# Results for single layers: band gap, electron affinity and ionisation energy

The following 8 single layers were calculated with r2SCAN+D4 in VASP, and the table gives their band gap, electron affinity and ionisation energy. The crystal structures had been relaxed with r2SCAN+D3(BJ) before these calculations.

```
crystal   band gap (eV)  electron affinity (eV)  ionisation energy (eV)
AlClO              6.96                   1.260                     8.2
GaSe               2.57                   3.492                     6.1
As                 1.05                   3.848                     4.9
In2Te5             1.36                   3.853                     5.2
HgI2               2.24                   4.185                     6.4
BiSb5Te9           0.93                   4.205                     5.1
AgNO2              1.37                   5.113                     6.5
In2S3              1.46                   5.753                     7.2
```

- At the upper end of the band gap range is AlClO with 6.96 eV. At the lower end is BiSb5Te9 with 0.93 eV.
- In general, the ionisation energy is higher where the band gap is larger. The relation is a tendency, not a rule.
- GaSe and AgNO2 do not follow this tendency. GaSe has the larger band gap (2.57 eV against 1.37 eV), but its ionisation energy (6.1 eV) is lower than that of AgNO2 (6.5 eV).